Results for tellurium-doped crystals: maximum gap near the Fermi level and maximum atomic spin moment

The table lists 7 tellurium-doped crystals with their maximum gap near the Fermi level and maximum atomic spin moment. We calculated these values with HSE06, using VASP 6.6.1. Structural relaxation preceded these calculations and used PBEsol.

| crystal | crystal structure | defect | max. gap near the Fermi level (eV) | max. spin moment of an atom (μB) |
|---|---|---|---|---|
| Cs2IBr | P4/mmm | Te-doped, cell of 32 atoms | 2.6 | 0.5 |
| LiCrPBr | P3m1 | Te-doped, cell of 36 atoms | 0.7 | 3.3 |
| NaI | rock salt | Te-doped, cell of 32 atoms | 3.7 | 0.4 |
| CsCl | rock salt | Te-doped, cell of 32 atoms | 3.0 | 0.5 |
| CsBr | CsCl type | Te-doped, cell of 32 atoms | 3.2 | 0.5 |
| MgIBr | – | Te-doped, sheet, cell of 36 atoms | 3.2 | 0.4 |
| KCrAs2S7 | C2 | Te-doped, cell of 33 atoms | 2.0 | 2.9 |

A larger maximum atomic spin moment usually goes with a smaller maximum gap near the Fermi level in this set.